Below are 11 crystals of space group R3 with their transverse speed of sound, lattice parameter c and elastic constant C44, as calculated using VASP with LDA.

| crystal | transverse speed of sound (km/s) | c (Å) | C44 (GPa) |
|---|---|---|---|
| MgZnSn2O6 | 3.3 | 13.93 | 56.62 |
| ScAlBi2O6 | 2.9 | 13.63 | 67.47 |
| MgZnSi2O6 | 4.9 | 13.54 | 73.00 |
| ScIn3O6 | 3.2 | 14.36 | 69.94 |
| Li2TaSbO6 | 4.0 | 13.61 | 128.50 |
| ZnCdSn2O6 | 2.6 | 14.21 | 32.11 |
| Li2NbBiO6 | 2.3 | 13.97 | 21.36 |
| AlIn3O6 | 3.4 | 13.93 | 77.49 |
| SnPbBi2O6 | 1.3 | 14.67 | 29.17 |
| ScAl2GaO6 | 4.9 | 13.38 | 106.80 |
| ScGaIn2O6 | 3.4 | 14.03 | 72.86 |

- The highest elastic constant C44 in the table belongs to Li2TaSbO6 (128.50 GPa), the lowest to Li2NbBiO6 (21.36 GPa).
- By and large, elastic constant C44 increases along with transverse speed of sound across these crystals.
- Compare MgZnSi2O6 with Li2TaSbO6. The transverse speed of sound of MgZnSi2O6 is higher (4.9 km/s against 4.0 km/s), yet its elastic constant C44 (73.00 GPa) is lower than that of Li2TaSbO6 (128.50 GPa).
- Averaged over the 3 crystals that contain tin, the elastic constant C44 is 39.30 GPa, against 77.18 GPa for the rest.